**Crystals that contain indium, calculated mean nearest-neighbour distance, product of resistivity and mean free path and Drude plasma energy**

Calculated values (PBEsol, the unnamed code) of the mean nearest-neighbour distance, product of resistivity and mean free path and Drude plasma energy for 6 crystals that contain indium follow.

| crystal | mean nearest-neighbour distance (Å) | resistivity × mean free path (×10⁻¹⁶ Ω m²) | Drude plasma energy (eV) |
|---|---|---|---|
| TiIn2 (I4/mmm) | 2.9289 | 23.27 | 3.3 |
| V5In (Cmmm) | 2.4900 | 13.14 | 3.3 |
| HfInCu2 (Heusler) | 2.7341 | 12.28 | 5.5 |
| InAuSn2 (P4/mmm) | 3.1686 | 8.69 | 8.7 |
| GaInAg2 (P4/mmm) | 2.9463 | 8.09 | 9.0 |
| MgIn2 (Cmmm) | 3.0230 | 7.79 | 9.6 |

On the whole, sorting by Drude plasma energy also sorts by mean nearest-neighbour distance, with some departures. The tendency fails for HfInCu2 and TiIn2. Although HfInCu2 has the higher Drude plasma energy (5.5 eV against 3.3 eV), its mean nearest-neighbour distance is smaller (2.7341 Å against 2.9289 Å). The largest mean nearest-neighbour distance in the table belongs to InAuSn2 (3.1686 Å), the smallest to V5In (2.4900 Å).